Below are the density of states near the Fermi level and work function of 7 films with (110) faces. All values were calculated with PW91 in Quantum ESPRESSO 7.5. Before these calculations, the crystal structures were relaxed with PBE.

| crystal | crystal structure | film | DOS within 0.2 eV of the Fermi level (states/eV per atom) | work function (eV) |
|---|---|---|---|---|
| ZrS(110) | – | 8 Å, S at the surface | 0.56 | 3.05 |
| MgPb(110) | P4/mmm | 15.7 Å | 0.48 | 3.82 |
| Zr3Te2S(110) | – | 8 Å, Te at the surface | 0.84 | 3.94 |
| Nb3W(110) | Fm-3m | 9.2 Å | 1.07 | 4.53 |
| TiTa(110) | CsCl type | 11.6 Å | 1.83 | 4.56 |
| AlAgRhRu(110) | F-43m | 8.7 Å | 1.44 | 4.70 |
| Ta(110) | bcc | 16.4 Å | 1.32 | 4.76 |

- For density of states near the Fermi level, the extremes were TiTa(110) at 1.83 states/eV per atom and MgPb(110) at 0.48 states/eV per atom.
- A larger work function tended to go with a higher density of states near the Fermi level.
- One exception was Ta(110): its work function was larger than that of TiTa(110) (4.76 eV against 4.56 eV), yet its density of states near the Fermi level was lower (1.32 states/eV per atom against 1.83 states/eV per atom).
- The work function of Nb3W(110) (4.53 eV) was close to that of TiTa(110) (4.56 eV), yet their density of states near the Fermi level differed clearly, 1.07 states/eV per atom against 1.83 states/eV per atom.